**Crystals that contain silicon: band gap and effective hole mass**

This section treats 7 crystals that contain silicon. The table gives their band gap and effective hole mass, each computed with TASK in GPAW 26.7.0. We take the crystal structures from relaxations carried out beforehand with HSE06.

| crystal | band gap (eV) | hole mass (mₑ) |
|---|---|---|
| SrAu2SiS4 (I222) | 2.486 | 0.7 |
| MgCuAgSiS4 (I-4) | 2.914 | 1.0 |
| Au2SiPbS4 (I222) | 2.688 | 0.8 |
| SiC (zinc blende) | 1.974 | 0.5 |
| CaAu2SiS4 (I222) | 2.698 | 0.7 |
| CdCuAgSiTe4 (I-4) | 1.126 | 0.3 |
| SiGe (P-6m2) | 1.004 | 0.2 |

The band gap spans a range from 1.004 eV for SiGe to 2.914 eV for MgCuAgSiS4. A larger effective hole mass tends to go with a larger band gap in this table. Au2SiPbS4 and CaAu2SiS4 depart from the trend. With an effective hole mass of 0.8 mₑ, Au2SiPbS4 exceeds CaAu2SiS4 (0.7 mₑ), yet the band gap of Au2SiPbS4, 2.688 eV, is smaller than that of CaAu2SiS4, 2.698 eV.